Crystals that contain lead: band gaps

In VASP, with r2SCAN+rVV10, the band gaps were calculated for 10 crystals that contain lead, and the table reports the results. Relaxation of the crystal structures had been done beforehand with PBEsol. The mean atomic mass is not a calculated result but follows from the formula.

```
crystal,structure,mean atomic mass (u),band gap (eV)
SrHf2PbO6,Amm2,74.78,3.91
BaZr2PbO6,Amm2,62.30,3.83
HfPbO3,Pnma,86.74,3.11
PbSbAsO6,P-31c,55.54,2.43
Ce2SnPbO6,R3,70.21,1.32
PbTe,rock salt,167.40,0.96
MoPb2,P6_422,170.12,0.00
YPb2,Cmce,167.77,0.00
GeSnPbC,P3m1,102.64,0.00
Ag3Pb3AsP2,P-6,120.23,0.00
```

In general, a higher mean atomic mass goes with a smaller band gap in this table. An exception is SrHf2PbO6 against PbSbAsO6: SrHf2PbO6 has the higher mean atomic mass of the two (74.78 u against 55.54 u), yet its band gap of 3.91 eV is larger than that of PbSbAsO6 (2.43 eV).